Below are the density, formation energy, maximum zone-centre phonon frequency without LO shift and mean nearest-neighbour distance of 8 crystals of space group Pm. They were calculated, not measured. The method was PET-MAD-S 1.6, and the program was UPET 0.3.1.

```json
[
  {"crystal": "Si3GeSn2Sb8", "density (g/cm³)": 5.128, "formation energy (eV/atom)": 0.258, "max. phonon at Γ, no LO shift (cm⁻¹)": 361.8, "mean nearest-neighbour distance (Å)": 2.66},
  {"crystal": "CuSnBi2", "density (g/cm³)": 9.518, "formation energy (eV/atom)": 0.188, "max. phonon at Γ, no LO shift (cm⁻¹)": 148.0, "mean nearest-neighbour distance (Å)": 2.88},
  {"crystal": "In2BSb2As", "density (g/cm³)": 5.831, "formation energy (eV/atom)": 0.091, "max. phonon at Γ, no LO shift (cm⁻¹)": 516.8, "mean nearest-neighbour distance (Å)": 2.43},
  {"crystal": "ScGe4Bi3Te10", "density (g/cm³)": 6.342, "formation energy (eV/atom)": -0.275, "max. phonon at Γ, no LO shift (cm⁻¹)": 207.1, "mean nearest-neighbour distance (Å)": 2.84},
  {"crystal": "TiTaSi2", "density (g/cm³)": 7.748, "formation energy (eV/atom)": -0.381, "max. phonon at Γ, no LO shift (cm⁻¹)": 418.9, "mean nearest-neighbour distance (Å)": 2.58},
  {"crystal": "Al6Cu3Pt", "density (g/cm³)": 6.075, "formation energy (eV/atom)": -0.431, "max. phonon at Γ, no LO shift (cm⁻¹)": 392.6, "mean nearest-neighbour distance (Å)": 2.46},
  {"crystal": "Pt8Si5Ge3", "density (g/cm³)": 12.734, "formation energy (eV/atom)": -0.606, "max. phonon at Γ, no LO shift (cm⁻¹)": 370.5, "mean nearest-neighbour distance (Å)": 2.44},
  {"crystal": "Hf3Pt4Si", "density (g/cm³)": 15.723, "formation energy (eV/atom)": -1.010, "max. phonon at Γ, no LO shift (cm⁻¹)": 354.8, "mean nearest-neighbour distance (Å)": 2.58}
]
```

Where the mean nearest-neighbour distance is larger, the maximum zone-centre phonon frequency without LO shift is mostly lower. An exception appears with TiTaSi2 and Pt8Si5Ge3. With 2.58 Å, TiTaSi2 has the larger mean nearest-neighbour distance, while Pt8Si5Ge3 has 2.44 Å. The maximum zone-centre phonon frequency without LO shift of TiTaSi2, 418.9 cm⁻¹, is higher than the 370.5 cm⁻¹ of Pt8Si5Ge3. Sorted by maximum zone-centre phonon frequency without LO shift, the table starts with CuSnBi2 at 148.0 cm⁻¹. It ends with In2BSb2As at 516.8 cm⁻¹.